This record gives calculated formation energies for 11 crystals that contain tantalum. The calculations were run in SIESTA with PBEsol. The mean atomic mass listed was obtained from the formula of each crystal.

| crystal | formation energy (eV/atom) | mean atomic mass (u) |
|---|---|---|
| TaNbSb2 (C2) | -0.049 | 129.34 |
| Zr2HfTaMo2 (Imm2) | 0.159 | 122.30 |
| Ta3As2P (Imm2) | -0.706 | 120.61 |
| HfTaN2 (P6_3/mmc) | -1.773 | 96.86 |
| Ta5MoC6 (C2/m) | -0.605 | 89.40 |
| TaNbP2 (C2) | -1.070 | 83.95 |
| TaVN (P4/nmm) | -1.146 | 81.97 |
| TaNbAs2P2 (Cm) | -0.644 | 80.94 |
| YTaN2 (P6_3/mmc) | -1.878 | 74.47 |
| TiTaC2 (R-3m) | -0.910 | 63.21 |
| ScTaO4 (P-4m2) | -3.271 | 48.32 |

In most cases, the crystals with the higher formation energy also showed the higher mean atomic mass. The trend did not hold for TaNbAs2P2 compared with HfTaN2. Although TaNbAs2P2 had the higher formation energy (-0.644 eV/atom versus -1.773 eV/atom), its mean atomic mass (80.94 u) was lower than that of HfTaN2 (96.86 u).